**Table of density and mean nearest-neighbour distance for crystals of space group Amm2 that contain oxygen**

For 10 crystals of space group Amm2 that contain oxygen, the density and mean nearest-neighbour distance were calculated with PET-MAD-S 1.6, using UPET 0.3.1. The table collects the results. Mean atomic masses are given by the formula of each crystal and are not results of the calculations.

```
crystal     density (g/cm³)  mean atomic mass (u)  mean nearest-neighbour distance (Å)
K2TaNbO6                5.8                 44.80                                2.102
Li4TaAlO6               4.4                 27.64                                1.866
Zr3HfO8                 7.1                 48.35                                2.066
Ta2NbPO10               5.1                 46.13                                1.758
Ta2NbSbO10              5.1                 52.61                                1.872
Ta2NbAsO10              5.1                 49.27                                1.810
ZrHfNb2O8               7.5                 48.63                                2.053
MgZn2CdO4               5.1                 41.43                                1.984
Ta2NbBiO10              5.6                 58.84                                1.893
BaSrZr2O6               5.7                 50.34                                2.232
```

Of all entries, BaSrZr2O6 shows the largest mean nearest-neighbour distance and Ta2NbPO10 the smallest mean nearest-neighbour distance. In general, the mean nearest-neighbour distance is larger where the density is higher, though not in every case.

Compare ZrHfNb2O8 with BaSrZr2O6: a higher density for ZrHfNb2O8 (7.5 g/cm³ against 5.7 g/cm³) comes with a smaller mean nearest-neighbour distance (2.053 Å against 2.232 Å). The series Ta2NbPO10 1.758 Å, Ta2NbAsO10 1.810 Å, Ta2NbSbO10 1.872 Å, Ta2NbBiO10 1.893 Å replaces one element by the next one down its group. The mean nearest-neighbour distance increases at every step.